The data cover 7 crystals of space group Fd-3m that contain sulfur. Their lattice parameter a and transverse speed of sound were computed in UPET 0.3.1 at the PET-MAD-S 1.6 level.

```
crystal  a (Å)  transverse speed of sound (km/s)
Pb2SeS   12.17                             1.780
CaMgS2   10.91                             4.131
SnS2     10.42                             2.578
HfS2     10.36                             2.300
Al3S4    10.06                             3.596
TiS2      9.80                             3.241
WS2       9.49                             2.149
```

The transverse speed of sound and the lattice parameter a show no clear relation in this table. The largest lattice parameter a in the table belongs to Pb2SeS, at 12.17 Å. The smallest belongs to WS2, at 9.49 Å.